This section treats 10 point defects in crystals that contain tungsten. The table gives their density of states near the Fermi level, defect formation energy and maximum shift of a host atom, each computed with PBE in VASP 6.6.1.

| crystal | crystal structure | defect | DOS within 0.4 eV of the Fermi level (states/eV per atom) | defect formation energy (eV) | max. shift of a host atom (Å) |
|---|---|---|---|---|---|
| HfWO5 | Pm | O vacancy (site 4 of 5), cell of 27 atoms | 0.17 | 4.3 | 1.084 |
| W2MoSi4Ge2 | Cm | N interstitial, cell of 28 atoms | 0.21 | 2.6 | 0.191 |
| NbWMoSi6 | Fmm2 | O interstitial, cell of 28 atoms | 0.26 | 1.2 | 0.381 |
| Al5AuW2 | P4/mmm | Al-on-W antisite (next to 8 Al and 4 Au), cell of 32 atoms | 0.40 | 0.1 | 0.148 |
| Ir2RuWO8 | Cmmm | O interstitial, cell of 25 atoms | 0.40 | 3.0 | 0.716 |
| WMoN2 | P3m1 | N vacancy (site 3 of 4), cell of 31 atoms | 0.41 | 1.1 | 0.077 |
| VWMo2Si8 | I-4m2 | Si vacancy (next to 2 Mo, 5 Si, 2 V and 1 W), cell of 23 atoms | 0.46 | 2.9 | 0.101 |
| Ir3WO8 | Cmmm | O vacancy (site 1 of 3), cell of 23 atoms | 0.46 | 3.3 | 0.181 |
| Ru3WO8 | P2/m | C interstitial, cell of 25 atoms | 0.49 | 3.4 | 1.092 |
| WN | wurtzite | N vacancy, cell of 35 atoms | 0.68 | 1.4 | 0.173 |

The O vacancy in HfWO5 shows the highest defect formation energy in the table (4.3 eV), while the Al-on-W antisite in Al5AuW2 shows the lowest (0.1 eV). A higher defect formation energy tends to go with a larger maximum shift of a host atom in this table. One exception concerns the Si vacancy in VWMo2Si8 and the O interstitial in NbWMoSi6: the Si vacancy in VWMo2Si8 has the higher defect formation energy, 2.9 eV compared with 1.2 eV, but its maximum shift of a host atom, 0.101 Å, is smaller than the 0.381 Å of the O interstitial in NbWMoSi6. If we separate the 4 crystals that contain oxygen from the rest, their mean defect formation energy is 3.5 eV, against 1.6 eV for the remainder. The defect energies refer to neutral defects, with atoms exchanged against the pure elements.